# Calculated values of densities of states near the Fermi level for crystals of space group P2/m

We calculate the densities of states near the Fermi level of 9 crystals of space group P2/m with PBE in GPAW, and the table below gives the results. We relax the crystal structures with LDA before these calculations. We take the mean atomic mass from the formula, not from the calculations.

```json
[
  {"crystal": "Ni2Pt3Ru5", "DOS within 0.2 eV of the Fermi level (states/eV per atom)": 1.37, "mean atomic mass (u)": 121},
  {"crystal": "ZrNbC", "DOS within 0.2 eV of the Fermi level (states/eV per atom)": 0.64, "mean atomic mass (u)": 65},
  {"crystal": "NbCrC", "DOS within 0.2 eV of the Fermi level (states/eV per atom)": 0.64, "mean atomic mass (u)": 52},
  {"crystal": "ReMoTe2C2", "DOS within 0.2 eV of the Fermi level (states/eV per atom)": 0.47, "mean atomic mass (u)": 94},
  {"crystal": "CoPdTe4", "DOS within 0.2 eV of the Fermi level (states/eV per atom)": 0.41, "mean atomic mass (u)": 113},
  {"crystal": "NbVC", "DOS within 0.2 eV of the Fermi level (states/eV per atom)": 0.41, "mean atomic mass (u)": 52},
  {"crystal": "Al5Cu", "DOS within 0.2 eV of the Fermi level (states/eV per atom)": 0.39, "mean atomic mass (u)": 33},
  {"crystal": "ReMoSe2C2", "DOS within 0.2 eV of the Fermi level (states/eV per atom)": 0.38, "mean atomic mass (u)": 77},
  {"crystal": "TaNbC", "DOS within 0.2 eV of the Fermi level (states/eV per atom)": 0.31, "mean atomic mass (u)": 95}
]
```

In this table, mean atomic mass and density of states near the Fermi level show no clear relation. TaNbC gives the lowest density of states near the Fermi level we find in this table, 0.31 states/eV per atom, while Ni2Pt3Ru5 gives the highest density of states near the Fermi level, 1.37 states/eV per atom.